Crystals that contain ruthenium: formation energy, density, maximum atomic spin moment and volume per atom

This table lists the formation energy, density, maximum atomic spin moment and volume per atom of 14 crystals that contain ruthenium. We calculate all values with vdW-DF-cx in SIESTA.

```
crystal                formation energy (eV/atom)  density (g/cm³)  max. spin moment of an atom (μB)  volume per atom (Å³)
FeRuBi2O6 (C2/m)                           -1.140            9.157                               3.0                 12.17
RuPbSe4 (Cmmm)                              0.096            6.480                               0.0                 26.66
Ba2LaRuO6 (C2/m)                           -2.672            6.506                               1.9                 15.59
FeRu (CsCl type)                            0.191           10.358                               2.5                 12.58
Na4IrRuO6 (C2)                             -1.462            5.867                               1.4                 11.35
AgRu3Si2 (P6/mmm)                           0.207            8.307                               0.5                 15.57
Ba2LaRuO6 (P-1)                            -2.672            6.506                               1.9                 15.58
CoRuSi (half-Heusler)                      -0.008            7.619                               0.9                 13.66
RuPbO4 (Cmmm)                              -0.964            7.973                               1.1                 12.92
Ba2LaRuO6 (R-3)                            -2.672            6.506                               1.9                 15.58
CoRu (CsCl type)                            0.347           10.944                               1.3                 12.14
CrRuO3 (R3c)                               -1.533            6.810                               2.1                  9.80
RuMo (CsCl type)                            0.350           11.068                               0.0                 14.78
CoNiRu (P3m1)                               0.155           10.349                               1.4                 11.70
```

In most cases, a crystal whose formation energy is higher also has a higher density. The tendency does not hold for RuPbSe4 and CrRuO3. Although RuPbSe4 has a higher formation energy (0.096 eV/atom, against -1.533 eV/atom for CrRuO3), its density of 6.480 g/cm³ is lower than the 6.810 g/cm³ of CrRuO3. For the 7 crystals that contain oxygen, the density averages 7.046 g/cm³, compared with 9.304 g/cm³ for the rest.